### Crystals of two elements: minimum direct gaps

Below are 16 crystals of two elements with their minimum direct gaps, calculated with PBE using Quantum ESPRESSO 7.5. Before the calculations, each structure was relaxed with PBEsol. Mean atomic masses were taken from the formulas rather than calculated.

| crystal | minimum direct gap (eV) | mean atomic mass (u) |
|---|---|---|
| RuSe2 (Pa-3) | 0.6 | 86 |
| Hf3N4 (I-43d) | 1.2 | 84 |
| HfO2 (fluorite) | 3.9 | 70 |
| ZrS2 (P4_2/nmc) | 0.9 | 52 |
| SbO2 (C2/c) | 2.4 | 51 |
| Si3Sn (R3m) | 0.4 | 51 |
| SnO2 (P6_322) | 2.2 | 50 |
| ZrO2 (fluorite) | 3.9 | 41 |
| Nb2O5 (Pbam) | 2.6 | 38 |
| Si9Sn (Imm2) | 0.3 | 37 |
| MgS (NiAs type) | 3.6 | 28 |
| MgF2 (Pa-3) | 7.0 | 21 |
| Si3N4 (P31c) | 4.7 | 20 |
| SiO2 (C2/c) | 5.7 | 20 |
| SiO2 (Pccn) | 5.7 | 20 |
| CO2 (P6_322) | 5.9 | 15 |

Where the minimum direct gap is larger, the mean atomic mass is usually lower. HfO2 and Si9Sn run the other way. The minimum direct gap of HfO2, at 3.9 eV, is larger than the 0.3 eV of Si9Sn, yet the mean atomic mass of HfO2 is higher, at 70 u against 37 u.